# Crystals that contain silicon and their density and mean nearest-neighbour distance

For 10 crystals that contain silicon, the density and mean nearest-neighbour distance were calculated with PBEsol using the unnamed plane-wave code and are given below.

```
crystal,structure,density (g/cm³),mean nearest-neighbour distance (Å)
Ti2Pt2Si3Ge,Pm,8.80,2.497
Ni3PtSi4,Amm2,8.30,2.341
SiPb6O8,F-43m,7.85,2.004
Co3Ru2Si5,P4/mmm,7.70,2.424
VMo2Si2N5,R3m,7.01,1.975
Zr4WSi5,R-3m,6.27,2.617
ZrNbMo2Si8,Amm2,5.68,2.525
ZrSi2SnC2,Imm2,5.20,2.075
NiMoSi4,R-3m,5.20,2.335
CdSi4,Fmmm,4.03,2.434
```

The density and the mean nearest-neighbour distance vary largely independently of each other in the table. Nearly equal density (7.85 g/cm³ for SiPb6O8, 7.70 g/cm³ for Co3Ru2Si5) does not imply similar mean nearest-neighbour distance here, as the values of 2.004 Å and 2.424 Å show. Values of mean nearest-neighbour distance extend from 1.975 Å, calculated for VMo2Si2N5, up to 2.617 Å, calculated for Zr4WSi5.